## Calculated substitution energy, distance to the site's neighbours and change in volume per atom of point defects in crystals that contain niobium

This table presents the substitution energy, distance to the site's neighbours and change in volume per atom of 12 point defects in crystals that contain niobium. The values were computed with PET-OMAD-S using UPET.

| crystal | crystal structure | defect | substitution energy (eV) | mean distance to neighbours (Å) | change in volume (%) |
|---|---|---|---|---|---|
| YNbN2 | P6_3/mmc | V-doped, cell of 32 atoms | 1.169 | 2.1909 | −1.05 |
| Nb3In | Pm-3n | Sn-doped, cell of 32 atoms | −0.827 | 2.9345 | −0.03 |
| TaNbC2 | P3m1 | Zr-doped, cell of 48 atoms | −0.787 | 2.2677 | 0.54 |
| HfNbC2 | P4/mmm | Ti-doped, cell of 32 atoms | 0.212 | 2.2100 | −1.17 |
| NbN | WC type | Ge-doped, cell of 36 atoms | 4.006 | 2.3362 | 0.36 |
| NbP | Imm2 | Si-doped, −3% biaxial strain in the (100) plane, cell of 36 atoms | 1.467 | 2.5341 | 0.24 |
| HfTaNbC3 | I4mm | Mo-doped, cell of 30 atoms | 1.572 | 2.2489 | −0.47 |
| TaNbAl6 | C2/m | Ga-doped, cell of 24 atoms | 0.007 | 2.8103 | −0.07 |
| Hf2TiNb3N6 | P3m1 | C-doped, cell of 48 atoms | 1.542 | 2.2025 | 0.22 |
| NbAlRu2 | Heusler | Ga-doped, cell of 32 atoms | 0.542 | 2.6586 | 0.01 |
| NbAl3Pt2 | Pmc2_1 | Ga-doped, cell of 24 atoms | 0.690 | 2.7817 | −0.11 |
| NbMoB4 | P6/mmm | Ta-doped, cell of 24 atoms | 0.137 | 2.4139 | −0.08 |

The change in volume per atom and the distance to the site's neighbours show no evident connection across these crystals. Those 3 crystals in the table that contain hafnium average −0.47 % in change in volume per atom, while the others average −0.02 %.